### Band gaps in a set of crystals of space group P3m1

For 8 crystals of space group P3m1, the band gaps were calculated with G0W0@PBE using VASP 6.6.1. The results are collected in the following table. Structural relaxation had been performed separately, with r2SCAN, before the values reported here were computed. The mean atomic mass in the table is not a calculated result but follows directly from the chemical formula.

| crystal | band gap (eV) | mean atomic mass (u) |
|---|---|---|
| BaTiTe3 | 0.67 | 113.6 |
| GaAlSb2 | 0.71 | 85.1 |
| GaAlAs2 | 1.52 | 61.6 |
| Al2InBP4 | 0.81 | 37.9 |
| ZrSiC2 | 1.57 | 35.8 |
| Si5Ge | 1.03 | 35.5 |
| TiSiC2 | 1.69 | 25.0 |
| AlBP2 | 1.23 | 24.9 |

Crystals with a larger band gap tend to have a lower mean atomic mass, although the relation is not strict. The trend does not hold for all pairs. The band gap of GaAlAs2 is larger than that of Si5Ge (1.52 eV against 1.03 eV), but its mean atomic mass is higher (61.6 u against 35.5 u). ZrSiC2 and AlBP2 also depart from the tendency. The band gap of ZrSiC2 is larger (1.57 eV compared with 1.23 eV), but its mean atomic mass is higher, at 35.8 u against 24.9 u for AlBP2. The band gap ranges from 0.67 eV for BaTiTe3 to 1.69 eV for TiSiC2. Taken as a group, the 3 crystals that contain silicon have a mean band gap of 1.43 eV, against 0.99 eV for the rest of the table.